## Computed formation energy, volume per atom and maximum atomic spin moment for crystals that contain iron

Calculations with PBEsol, run in VASP 6.6.1, supply the formation energy, volume per atom and maximum atomic spin moment of the 11 crystals that contain iron in the table. We derive the mean atomic mass from the formula rather than from the calculations.

```json
[
  {"crystal": "Fe5Pt", "structure": "P-3m1", "formation energy (eV/atom)": 0.1169, "mean atomic mass (u)": 79.1, "volume per atom (Å³)": 12.3, "max. spin moment of an atom (μB)": 2.73},
  {"crystal": "Fe2Pd", "structure": "C2/m", "formation energy (eV/atom)": 0.1069, "mean atomic mass (u)": 72.7, "volume per atom (Å³)": 12.2, "max. spin moment of an atom (μB)": 2.21},
  {"crystal": "Fe4Pt", "structure": "I4/mmm", "formation energy (eV/atom)": -0.0258, "mean atomic mass (u)": 83.7, "volume per atom (Å³)": 12.1, "max. spin moment of an atom (μB)": 2.73},
  {"crystal": "MnFe2CuGe2", "structure": "P3m1", "formation energy (eV/atom)": -0.0596, "mean atomic mass (u)": 62.6, "volume per atom (Å³)": 12.0, "max. spin moment of an atom (μB)": 2.57},
  {"crystal": "MnFe2Ni7Pd2", "structure": "Pmm2", "formation energy (eV/atom)": -0.0662, "mean atomic mass (u)": 65.9, "volume per atom (Å³)": 11.5, "max. spin moment of an atom (μB)": 3.34},
  {"crystal": "Fe3Cu5", "structure": "P4mm", "formation energy (eV/atom)": 0.1080, "mean atomic mass (u)": 60.7, "volume per atom (Å³)": 11.3, "max. spin moment of an atom (μB)": 2.46},
  {"crystal": "Fe7Co4Ni3", "structure": "P4mm", "formation energy (eV/atom)": 0.0320, "mean atomic mass (u)": 57.3, "volume per atom (Å³)": 11.0, "max. spin moment of an atom (μB)": 2.71},
  {"crystal": "ZnFe2Co4Si", "structure": "P4/nmm", "formation energy (eV/atom)": -0.2620, "mean atomic mass (u)": 55.1, "volume per atom (Å³)": 10.8, "max. spin moment of an atom (μB)": 2.70},
  {"crystal": "AlFe2SbO6", "structure": "R3", "formation energy (eV/atom)": -1.6638, "mean atomic mass (u)": 35.6, "volume per atom (Å³)": 10.5, "max. spin moment of an atom (μB)": 3.59},
  {"crystal": "Li3Fe3PtO8", "structure": "R-3m", "formation energy (eV/atom)": -1.3532, "mean atomic mass (u)": 34.1, "volume per atom (Å³)": 9.8, "max. spin moment of an atom (μB)": 3.79},
  {"crystal": "MnFeB8", "structure": "P2/m", "formation energy (eV/atom)": -0.2824, "mean atomic mass (u)": 19.7, "volume per atom (Å³)": 7.1, "max. spin moment of an atom (μB)": 0.53}
]
```

At the top of the range in volume per atom stands Fe5Pt with 12.3 Å³. At the bottom stands MnFeB8 with 7.1 Å³. On the whole, the volume per atom grows with the mean atomic mass: where the mean atomic mass is higher, the volume per atom is mostly larger too. One exception involves Fe4Pt and Fe5Pt. Although Fe4Pt has the higher mean atomic mass, with 83.7 u against 79.1 u, its volume per atom of 12.1 Å³ is smaller than that of Fe5Pt, 12.3 Å³.